Below are 11 sheets that contain sulfur with their effective hole mass and band gap. We computed them with GLLB-SC, using GPAW. Before the calculations, the structures were relaxed with r2SCAN+D3(BJ).

| crystal | form | hole mass (mₑ) | band gap (eV) |
|---|---|---|---|
| W2Se3S | single layer | 0.420 | 2.192 |
| Mo2TeS3 | single layer | 2.023 | 1.989 |
| W2MoSeS5 | 2 layers | 1.063 | 1.685 |
| W3SeS5 | single layer | 0.410 | 2.410 |
| ZnPS3 | 2 layers | 0.527 | 3.673 |
| HfS2 | 2 layers | 0.303 | 2.369 |
| Sn3Se2S4 | 2 layers | 0.404 | 1.802 |
| ZrSeS | single layer | 0.269 | 1.742 |
| ZrS2 | 2 layers | 0.336 | 2.338 |
| GaS | single layer | 3.513 | 3.950 |
| ZrHfS4 | single layer | 0.309 | 2.406 |

Across the table, the band gap ranges from 1.685 eV for W2MoSeS5 to 3.950 eV for GaS. In this set, the band gap does not follow the effective hole mass in any clear way.